For each of 7 crystals that contain copper, the table shows the formation energy, Fermi velocity, mean nearest-neighbour distance and density. These figures were computed with PBE, using VASP.

| crystal | structure | formation energy (eV/atom) | mean Fermi velocity (×10⁵ m/s) | mean nearest-neighbour distance (Å) | density (g/cm³) |
|---|---|---|---|---|---|
| CoCu | Cmme | 0.1170 | 3.58 | 2.423 | 8.799 |
| KCuF2 | P4/mmm | -1.6040 | 1.56 | 2.484 | 3.676 |
| Fe2NiCu | P3m1 | 0.0801 | 3.18 | 2.506 | 8.336 |
| NiCu | WC type | 0.0258 | 3.27 | 2.509 | 8.938 |
| NiCuPt | P3m1 | -0.0288 | 3.05 | 2.556 | 13.385 |
| InNiCu2 | F-43m | -0.0056 | 8.07 | 2.626 | 8.957 |
| InCuAg | R3m | 0.1313 | 10.81 | 2.728 | 8.713 |

The formation energy mostly follows the Fermi velocity. A higher Fermi velocity usually comes with a higher formation energy. InNiCu2 and Fe2NiCu go against this. Although InNiCu2 has the higher Fermi velocity of the two (8.07 ×10⁵ m/s and 3.18 ×10⁵ m/s), its formation energy of -0.0056 eV/atom is lower than the 0.0801 eV/atom of Fe2NiCu. The Fermi velocity ranges from 1.56 ×10⁵ m/s for KCuF2 to 10.81 ×10⁵ m/s for InCuAg.